# A table of band gap, density and effective hole mass for crystals of space group R3m

The band gap, density and effective hole mass given below for 8 crystals of space group R3m come from calculations with rVV10 in the unnamed code. The column of mean atomic masses is derived from the formulas, not from the calculations.

```
crystal	band gap (eV)	mean atomic mass (u)	density (g/cm³)	hole mass (mₑ)
GeAs2Te2S2	0.334	77	5.2	0.499
InBiSe3	0.578	112	6.6	0.386
Ge4SnTe4S	0.631	95	5.5	0.287
GeSnBi2Sb2S8	0.560	79	5.2	0.736
Sc2GeTe2S2	0.399	69	4.3	0.294
ScGeSbS4	0.369	53	3.8	0.451
Ge4SnTe4Se	0.609	100	5.7	0.271
Ge4PbTe4S	0.709	104	5.9	0.337
```

The largest band gap in the table belongs to Ge4PbTe4S, at 0.709 eV, while GeAs2Te2S2 has the smallest, at 0.334 eV. The mean atomic mass and the band gap broadly rise together: a higher mean atomic mass usually comes with a larger band gap. InBiSe3 and Ge4SnTe4S run against this tendency. Although the mean atomic mass of InBiSe3 is higher, 112 u as against 95 u, its band gap (0.578 eV) is smaller than that of Ge4SnTe4S (0.631 eV). The 3 crystals that contain tin have a mean band gap of 0.600 eV, compared with 0.478 eV for the others.